Calculations with SevenNet-l3i5 in SevenNet were carried out for 10 crystals of two elements, and the resulting density, volume per atom and formation energy are tabulated below. No calculation is needed for the mean atomic mass, which is determined by the formula of each crystal.

```
crystal	structure	density (g/cm³)	volume per atom (Å³)	formation energy (eV/atom)	mean atomic mass (u)
Hf8C5	R-3m	12.24	15.522	-0.819	114.46
V3Pt	Pm-3n	10.35	13.959	-0.431	86.98
CoCu3	Pmmm	8.93	11.597	0.092	62.39
La3Tl	Cu3Au type	7.83	32.924	-0.255	155.28
MnSi	P2_13	5.98	11.535	-0.502	41.51
ZrO2	Pca2_1	5.77	11.812	-3.325	41.07
ZnTe	wurtzite	5.40	29.664	-0.476	96.49
TiO2	fluorite	4.68	9.438	-2.757	26.62
SiSn	P-3m1	4.35	28.028	0.171	73.40
SiO2	P6_422	2.37	14.022	-2.789	20.03
```

The volume per atom and the mean atomic mass are seen to rise together in most cases, so that crystals with a larger volume per atom tend to show a higher mean atomic mass. The trend does not hold for SiO2 and CoCu3: although SiO2 has the larger volume per atom of the two (14.022 Å³ against 11.597 Å³), its mean atomic mass of 20.03 u is lower than the 62.39 u of CoCu3.